Using UPET and PET-OMat-S, I worked out the maximum zone-centre phonon frequency without LO shift and minimum optical phonon frequency of 10 crystals of space group I4/mmm. The results are gathered in the table.

```
crystal   max. phonon at Γ, no LO shift (cm⁻¹)  min. optical phonon at Γ (cm⁻¹)
HoRu2Sn2                                 251.2                            -35.0
YNi2P2                                   388.4                            131.3
KAg2BN2                                 1619.4                            -34.3
LuNi2Ge2                                 264.7                             76.1
BaNi2As2                                 230.0                            -49.4
Ag2PdH4                                 1666.6                           -343.6
Mg3SeS2                                  269.6                             91.8
Hf2Cd                                    142.4                             79.5
YRu2Si2                                  390.5                            135.3
W4N3                                     599.8                           -231.2
```

If I sort the table by minimum optical phonon frequency, YRu2Si2 comes out on top at 135.3 cm⁻¹ and Ag2PdH4 at the bottom at -343.6 cm⁻¹. In this table I find no clear connection between the minimum optical phonon frequency and the maximum zone-centre phonon frequency without LO shift. I list imaginary frequencies as negative numbers in the table. Wherever one appears, the structure is not stable as it stands.